# Crystals that contain chlorine: minimum direct gaps

I ran G0W0@LDA calculations in ABINIT for 12 crystals that contain chlorine. The table gives their minimum direct gaps. The crystal structures had been relaxed beforehand with r2SCAN, a different method from the one used here. The mean atomic mass column comes straight from the formula, not from any calculation.

| crystal | minimum direct gap (eV) | mean atomic mass (u) |
|---|---|---|
| RbCl (rock salt) | 7.75 | 60 |
| LiCl (rock salt) | 8.97 | 21 |
| PbCl2 (rutile) | 4.74 | 93 |
| Ba2TlPCl2 (P-6m2) | 1.43 | 97 |
| CaCl2 (rutile) | 8.14 | 37 |
| TlCl (rock salt) | 3.95 | 120 |
| CsCdCl3 (cubic perovskite) | 4.27 | 70 |
| NaCdCl3 (cubic perovskite) | 4.93 | 48 |
| CsPbCl3 (cubic perovskite) | 3.40 | 89 |
| InCl (rock salt) | 2.60 | 75 |
| CsGeCl3 (cubic perovskite) | 1.87 | 62 |
| KCl (rock salt) | 8.12 | 37 |

- LiCl has the largest minimum direct gap in the table, at 8.97 eV. Ba2TlPCl2 has the smallest, at 1.43 eV.
- Crystals with a higher mean atomic mass mostly have a smaller minimum direct gap. It is a tendency, not a strict rule.
- Compare PbCl2 with CsGeCl3. PbCl2 has the higher mean atomic mass of the two, 93 u against 62 u. Its minimum direct gap is still larger, 4.74 eV against 1.87 eV.
- Averaged over the 3 crystals that contain caesium, the minimum direct gap is 3.18 eV. For the rest it is 5.63 eV.